Computed electron affinity and band gap, films that contain gallium

Included here are 6 films that contain gallium, each with its electron affinity and band gap. The calculations were carried out in the unnamed code at the r2SCAN level.

```
crystal,crystal structure,film,electron affinity (eV),band gap (eV)
Y2GaInN4(11-20),R-3m,8.4 Å,2.74,1.125
ScGaCu2O4(11-20),P-3m1,4.6 Å,3.27,1.052
Al2GaIn2As5(11-20),R3m,4.1 Å,3.57,2.047
AgGaS2(110),I-42d,6.0 Å,3.81,2.381
GaIn4P5(11-20),R3m,8.2 Å,3.84,1.653
AlGaIn3Sb5(11-20),R3m,9.0 Å,3.85,1.008
```

Of the crystals listed, Y2GaInN4(11-20) has the smallest electron affinity (2.74 eV) and AlGaIn3Sb5(11-20) the largest (3.85 eV). No consistent link between electron affinity and band gap is apparent in these data. AgGaS2(110) (3.81 eV) and AlGaIn3Sb5(11-20) (3.85 eV) are almost matched in electron affinity, yet their band gap differs noticeably, at 2.381 eV and 1.008 eV respectively.